## Oxygen interstitials: defect formation energy, density of states near the Fermi level and maximum shift of a host atom

Listed here are 8 oxygen interstitials with their defect formation energy, density of states near the Fermi level and maximum shift of a host atom, calculated with PBEsol in the unnamed plane-wave code.

\begin{tabular}{lrrrrr}
\hline
crystal & crystal structure & defect & defect formation energy (eV) & DOS within 0.4 eV of the Fermi level (states/eV per atom) & max. shift of a host atom (Å) \\
\hline
CuSn & NiAs type & O interstitial, cell of 33 atoms & -0.368 & 0.3 & 0.38 \\
Cu6SnO8 & Fm-3m & O interstitial, cell of 31 atoms & 0.689 & 0.5 & 0.26 \\
Hf6O & P-31c & O interstitial, cell of 43 atoms & 0.648 & 0.6 & 0.02 \\
V5P3N & P6\_3/mcm & O interstitial, cell of 37 atoms & 2.266 & 0.8 & 0.66 \\
Ta2NbN3 & P-62c & O interstitial, cell of 37 atoms & -2.087 & 0.1 & 0.07 \\
Pt5Rh3 & I4/mmm & O interstitial, cell of 33 atoms & 1.406 & 1.5 & 0.26 \\
BaIr2O6 & P-31m & O interstitial, cell of 28 atoms & 0.694 & 0.6 & 0.87 \\
HfMoAs2 & Imm2 & O interstitial, cell of 37 atoms & -2.268 & 0.3 & 0.15 \\
\hline
\end{tabular}

The O interstitial in Pt5Rh3 has the highest density of states near the Fermi level, at 1.5 states/eV per atom, and the O interstitial in Ta2NbN3 the lowest, at 0.1 states/eV per atom. Crystals with a higher defect formation energy mostly have a higher density of states near the Fermi level as well. An exception is the O interstitial in Cu6SnO8. Its defect formation energy is higher than that of the O interstitial in Hf6O (0.689 eV against 0.648 eV), but its density of states near the Fermi level is lower: 0.5 states/eV per atom against 0.6 states/eV per atom. We consider neutral defects only. The energies assume that atoms are exchanged with the pure elements.